Band gaps: crystals that contain oxygen

We calculated the band gaps of 12 crystals that contain oxygen with MS2, using VASP 6.6.1. The table collects the results. Structure relaxation was done separately, with PBE. The mean atomic mass is read off the formula. It is not an output of the calculations. Whether all of these crystals can be made is not something these calculations show. Some are known only on paper.

| crystal | band gap (eV) | mean atomic mass (u) |
|---|---|---|
| IrSO (Cmmm) | 0.00 | 80 |
| NbSnPb2O6 (P4/mmm) | 0.00 | 72 |
| Cd2PbO4 (I4/mmm) | 0.00 | 71 |
| LaCoPO (P4/nmm) | 0.00 | 61 |
| GaIn3O6 (R3) | 1.31 | 51 |
| TiSnO4 (Cmmm) | 1.98 | 38 |
| Li2TaNbO6 (R3) | 3.69 | 38 |
| MnO (R-3m) | 1.03 | 35 |
| HfTiSi2O8 (I-4m2) | 2.90 | 34 |
| SiGe3O8 (Cc) | 2.21 | 31 |
| ScAlO3 (Pnma) | 5.13 | 24 |
| CO2 (P6_222) | 6.86 | 15 |

Crystals with a larger band gap mostly have a lower mean atomic mass. Compare Li2TaNbO6 and SiGe3O8. The band gap of Li2TaNbO6 is larger, 3.69 eV against 2.21 eV, but its mean atomic mass is higher: 38 u against 31 u.